Band gap, minimum optical phonon frequency and lattice parameter a of crystals of space group Pmm2 that contain selenium

The table lists the band gap, minimum optical phonon frequency and lattice parameter a of 6 crystals of space group Pmm2 that contain selenium, all calculated with WC in SIESTA.

| crystal | band gap (eV) | min. optical phonon at Γ (cm⁻¹) | a (Å) |
|---|---|---|---|
| CdHgTeSe | 0.000 | 21.7 | 4.4905 |
| Pb4TeSe2S | 0.186 | -31.0 | 4.3611 |
| MgZnTeSe | 1.307 | 49.9 | 4.2640 |
| Sn4TeSe2S | 0.000 | -61.7 | 4.2533 |
| Zn4TeSe2S | 0.935 | 44.7 | 4.0506 |
| Ge4TeSe2S | 0.000 | -97.2 | 3.9807 |

In most pairs of crystals, the one with the larger band gap also has the higher minimum optical phonon frequency. Pb4TeSe2S and CdHgTeSe go against this tendency. Pb4TeSe2S has the larger band gap (0.186 eV against 0.000 eV), yet its minimum optical phonon frequency, -31.0 cm⁻¹, is lower than that of CdHgTeSe, 21.7 cm⁻¹. A negative value in the phonon table marks an imaginary frequency. The structure with that frequency is not stable in this form.